Lattice parameter a, minimum optical phonon frequency and c-axis product of resistivity and mean free path for a set of crystals of space group P4mm

Calculated values of lattice parameter a, minimum optical phonon frequency and c-axis product of resistivity and mean free path are reported here for 10 crystals of space group P4mm. All calculations used PBEsol as implemented in the unnamed plane-wave code.

| crystal | a (Å) | min. optical phonon at Γ (cm⁻¹) | c-axis product of resistivity and mean free path (×10⁻¹⁶ Ω m²) |
|---|---|---|---|
| TiTaRe2 | 3.119 | 114.41 | 10.88 |
| Al3CoNiRu | 2.924 | 139.83 | 25.81 |
| TiCuAgW | 2.700 | 78.43 | 18.13 |
| PtRhMo2 | 2.716 | 79.81 | 17.47 |
| TiCu2Mo | 3.142 | 130.51 | 17.75 |
| AlCoCu2 | 2.906 | 184.35 | 15.53 |
| NbCuRhRu | 3.147 | 127.28 | 23.61 |
| Al3CuPtRh | 3.018 | 82.78 | 16.70 |
| TiTaW2 | 3.159 | 110.80 | 7.16 |
| TiCuRhW | 3.123 | 162.71 | 18.53 |

In this table, minimum optical phonon frequency and c-axis product of resistivity and mean free path appear unrelated. The largest c-axis product of resistivity and mean free path in the table belongs to Al3CoNiRu (25.81 ×10⁻¹⁶ Ω m²), the smallest to TiTaW2 (7.16 ×10⁻¹⁶ Ω m²). Separating the 5 crystals that contain titanium from the others gives mean c-axis products of resistivity and mean free path of 14.49 ×10⁻¹⁶ Ω m² and 19.82 ×10⁻¹⁶ Ω m², respectively.